For 17 point defects in crystals that contain mercury, the table gives the maximum shift of a host atom and outward shift of the neighbours as calculated with PET-MAD-S 1.6. The calculations were run in UPET 0.3.1.

```
crystal      crystal structure                                                                        defect  max. shift of a host atom (Å)  mean outward shift of neighbours (Å)
Cd3HgSe4                    Pm  Cd-on-Hg antisite, −1.2% biaxial strain in the (100) plane, cell of 32 atoms                          0.046                                   0.0
Ba2CuHgO4               P4/mmm                                           Hg-on-Ba antisite, cell of 32 atoms                          0.059                                   0.0
YHg                  CsCl type                                                  Hg vacancy, cell of 31 atoms                          0.100                                   0.0
Cd5HgTeSe5                P3m1                             Te-on-Se antisite (site 5 of 5), cell of 36 atoms                          0.133                                   0.1
CdHg2Te3                    C2  Cd-on-Hg antisite, −1.2% biaxial strain in the (001) plane, cell of 24 atoms                          0.133                                   0.0
BaHg                 CsCl type                                                  Ba vacancy, cell of 31 atoms                          0.150                                   0.1
Zn2HgTe2Se                P3m1                          Zn vacancy (next to 3 Se and 1 Te), cell of 23 atoms                          0.169                                   0.0
Zn2Hg2Te3S                  Pm                              S-on-Te antisite (site 2 of 3), cell of 32 atoms                          0.239                                  -0.2
HgCdTe2                    R3m                                    Hg vacancy (site 2 of 2), cell of 31 atoms                          0.265                                  -0.3
HgSe                     I-4m2        Hg vacancy, −0.75% biaxial strain in the (001) plane, cell of 31 atoms                          0.279                                  -0.3
Zn2HgSeS2                 P3m1                    Zn-on-Hg antisite (next to 1 S and 3 Se), cell of 36 atoms                          0.297                                  -0.2
MgCd2Hg3Te6               P3m1                                    Cd vacancy (site 2 of 2), cell of 35 atoms                          0.364                                  -0.2
Zn2CdHgSe4                P3m1                          Se vacancy (next to 1 Cd and 3 Hg), cell of 31 atoms                          0.732                                  -0.3
HgPbTeS                    R3m                                                   S vacancy, cell of 31 atoms                          1.225                                  -0.3
Cd4HgS5                    R3m                                     S vacancy (site 4 of 5), cell of 29 atoms                          1.391                                  -0.1
Cu2HgSnSe4               I-42m                                                  Se vacancy, cell of 31 atoms                          1.900                                  -0.3
ZnHg4Se5                   R3m                                    Se vacancy (site 3 of 5), cell of 29 atoms                          2.027                                  -0.2
```

The maximum shift of a host atom ranges from 0.046 Å for the Cd-on-Hg antisite in Cd3HgSe4 to 2.027 Å for the Se vacancy in ZnHg4Se5. On the whole, the maximum shift of a host atom tends to be smaller where the outward shift of the neighbours is larger. The S vacancy in Cd4HgS5 and the Hg vacancy in HgCdTe2 go against this. The outward shift of the neighbours of the S vacancy in Cd4HgS5 is larger (-0.1 Å against -0.3 Å), but its maximum shift of a host atom is larger than that of the Hg vacancy in HgCdTe2 (1.391 Å against 0.265 Å).